Table of formation energy and band gap for crystals that contain cadmium

I calculated the formation energy and band gap for 8 crystals that contain cadmium with r2SCAN, using GPAW, and list the results below. The mean atomic mass is not a calculated result but follows directly from the formula.

| crystal | formation energy (eV/atom) | band gap (eV) | mean atomic mass (u) |
|---|---|---|---|
| Sr2CdSi2O7 (P-42_1m) | −2.877 | 4.032 | 37.98 |
| Cd4CF4 (I4/mmm) | −1.389 | 1.657 | 59.74 |
| Mg3Zn2BeCd2S8 (Cmm2) | −1.210 | 2.940 | 43.37 |
| Cd3SeS2 (P3m1) | −0.792 | 1.145 | 80.05 |
| CdHgTeSe (Pmm2) | −0.442 | 0.158 | 129.89 |
| MgCdSi2As2P2 (P-4) | −0.358 | 1.661 | 50.58 |
| Cd3WN4 (Pmn2_1) | −0.118 | 1.459 | 72.14 |
| Li2CdPb (P-6m2) | 0.025 | 0.000 | 83.37 |

The formation energy ranges from −2.877 eV/atom for Sr2CdSi2O7 to 0.025 eV/atom for Li2CdPb. On the whole, the formation energy falls as the band gap rises, though not for every pair. MgCdSi2As2P2 and Cd3SeS2 go against this: MgCdSi2As2P2 has the larger band gap of the two (1.661 eV against 1.145 eV), yet its formation energy is higher (−0.358 eV/atom against −0.792 eV/atom).